## Static permittivity, lattice parameter a and band gap of crystals of space group I4/m that contain oxygen

The table below gives the static permittivity, lattice parameter a and band gap of 8 crystals of space group I4/m that contain oxygen. All values come from PBEsol calculations carried out in VASP.

```
crystal	static relative permittivity	a (Å)	band gap (eV)
Ca2TaGaO6	36.9	5.4215	4.325
Sr2TaAlO6	24.8	5.4997	3.587
La2ScAlO6	33.7	5.4940	3.454
Sr2TaInO6	27.3	5.6929	4.171
Sr2ZrSnO6	25.9	5.7198	4.089
Mg4ZnO5	12.0	6.6785	3.240
Ca2TiSnO6	52.6	5.4586	3.147
Sr2ZnWO6	28.4	5.5607	2.977
```

Among these crystals, Ca2TiSnO6 has the highest static permittivity, 52.6, and Mg4ZnO5 the lowest, 12.0. Crystals with a larger lattice parameter a mostly have a lower static permittivity. Sr2TaInO6 and Sr2TaAlO6 depart from the trend. With a lattice parameter a of 5.6929 Å, Sr2TaInO6 exceeds Sr2TaAlO6 (5.4997 Å), yet the static permittivity of Sr2TaInO6, 27.3, is higher than that of Sr2TaAlO6, 24.8. The lattice parameter a hardly separates Sr2TaAlO6 from Ca2TiSnO6 (5.4997 Å against 5.4586 Å), but the static permittivity does: 24.8 for Sr2TaAlO6, 52.6 for Ca2TiSnO6.